Values of formation energy, density and lattice parameter a for 7 crystals of space group P4/nmm that contain gallium follow. They were calculated with SevenNet-l3i5 in SevenNet 0.13.0. Mean atomic masses follow from the formulas, not from the calculations.

```
crystal   formation energy (eV/atom)  density (g/cm³)  a (Å)  mean atomic mass (u)
NaAlGa                       -0.1281            2.979   4.18                  39.9
CaGaN                        -0.7456            4.204   3.59                  41.3
CaGaO                        -1.7865            4.305   3.38                  41.9
MgGaN                        -0.4294            4.515   3.17                  36.0
CaZn2Ga2                     -0.3504            5.290   4.20                  62.1
SrZn2Ga2                     -0.3644            5.676   4.38                  71.6
BaZn2Ga2                     -0.3638            5.970   4.55                  81.5
```

A higher mean atomic mass tends to go with a larger lattice parameter a, with some exceptions. The trend does not hold for CaGaO and NaAlGa. CaGaO has the higher mean atomic mass, 41.9 u against 39.9 u, but its lattice parameter a is smaller, 3.38 Å against 4.18 Å. Of all entries, BaZn2Ga2 has the largest lattice parameter a and MgGaN the smallest lattice parameter a, at 4.55 Å and 3.17 Å. For the 3 crystals that contain zinc, the lattice parameter a averages 4.38 Å. The remaining crystals average 3.58 Å.